Density of states near the Fermi level, degree of spin polarisation near the Fermi level and maximum atomic spin moment across crystals of space group P4mm, computed values

The values in the table are computed ones: the density of states near the Fermi level, degree of spin polarisation near the Fermi level and maximum atomic spin moment of 17 crystals of space group P4mm, from LDA runs in SIESTA 5.4.2. We did not relax the structures with the same method. They had been relaxed with PBE before these calculations. We list the mean atomic mass as well, but it is fixed by the formula and not computed in these runs.

| crystal | DOS within 0.2 eV of the Fermi level (states/eV per atom) | degree of spin polarisation (%) | mean atomic mass (u) | max. spin moment of an atom (μB) |
|---|---|---|---|---|
| Zr2TiVN4 | 0.56 | 18.28 | 42 | 0.6 |
| SrRu2PbO6 | 0.78 | 9.26 | 59 | 0.7 |
| Ni2PdPt | 1.58 | 61.90 | 105 | 0.8 |
| Zr2VMoN4 | 0.68 | 17.29 | 48 | 0.9 |
| Zr2HfVN4 | 0.55 | 32.84 | 58 | 1.2 |
| CoCu2Ag3 | 0.82 | 62.93 | 85 | 1.5 |
| Co2NiCu4Pt | 0.77 | 54.14 | 78 | 1.6 |
| Co2Cu4PtRu | 0.79 | 18.40 | 84 | 1.6 |
| Co2Cu4PdPt | 0.78 | 53.15 | 84 | 1.7 |
| FeCo3Ni3Pd | 1.22 | 68.69 | 64 | 2.6 |
| FeCo3Ni3Pt | 1.20 | 62.47 | 75 | 2.7 |
| MnAl4CoNi4 | 0.51 | 9.29 | 46 | 3.1 |
| Mn2Fe3Ni4Pt | 0.93 | 38.36 | 71 | 3.3 |
| Mn2Fe3Ni4Pd | 0.90 | 44.79 | 62 | 3.4 |
| Mn3Co3Pt2 | 1.18 | 28.99 | 91 | 3.5 |
| Li3Mn2Zn3 | 0.74 | 47.70 | 41 | 3.6 |
| Li3Zn3Cr2 | 0.54 | 18.09 | 40 | 3.8 |

The density of states near the Fermi level spans the range from 0.51 states/eV per atom for MnAl4CoNi4 to 1.58 states/eV per atom for Ni2PdPt. There is a tendency in the table: a higher density of states near the Fermi level mostly comes with a higher mean atomic mass. The tendency does not hold for FeCo3Ni3Pd and CoCu2Ag3. The density of states near the Fermi level of FeCo3Ni3Pd is higher, 1.22 states/eV per atom compared with 0.82 states/eV per atom, but its mean atomic mass, 64 u, is lower than that of CoCu2Ag3, 85 u. The 4 crystals that contain palladium have a mean density of states near the Fermi level of 1.12 states/eV per atom, the others one of 0.77 states/eV per atom. Not all of these crystals need be possible to make. Calculations like these cannot settle that, and some of the structures exist only on paper.